Films with (10-10) faces: surface energy and minimum direct gap

For 18 films with (10-10) faces we have calculated the surface energy and minimum direct gap with r2SCAN, using the unnamed plane-wave code, and the results are collected in the following table.

```
crystal	crystal structure	film	surface energy (J/m²)	minimum direct gap (eV)
Li2SnF6(10-10)	P-31m	8.7 Å	0.37	6.55
LaYO3(10-10)	R32	3.5 Å	0.77	3.87
Al2S3(10-10)	R-3c	7.0 Å	0.45	3.05
AlCuO2(10-10)	P6_3/mmc	4.9 Å	1.08	2.68
MgCd5SeS5(10-10)	P31m	6.2 Å	0.46	2.59
LiAgCl2(10-10)	R-3m	8.6 Å	0.34	2.43
AlAgO2(10-10)	P6_3/mmc	10.0 Å	1.04	2.40
AlInO3(10-10)	P6_3/mmc	5.6 Å	1.02	2.13
MgTe(10-10)	NiAs type	10.9 Å	0.48	2.12
GaP(10-10)	wurtzite	6.6 Å	0.76	1.95
AlGaInAs3(10-10)	P6_3mc	3.5 Å	0.49	1.90
Al3In3SbAs3P2(10-10)	P31m	12.4 Å	0.61	1.59
CdTe(10-10)	wurtzite	16.2 Å	0.24	1.57
CdSe(10-10)	wurtzite	15.2 Å	0.33	1.45
AlInCu2O4(10-10)	P-3m1	13.3 Å	0.52	1.06
GaIn5N6(10-10)	P31m	5.2 Å	1.63	0.48
In6PN5(10-10)	P31m	16.4 Å	1.37	0.46
TlBiTe2(10-10)	R-3m	7.9 Å	0.32	0.27
```

Comparing the minimum direct gap with the surface energy, we find no clear pattern connecting the two for these crystals.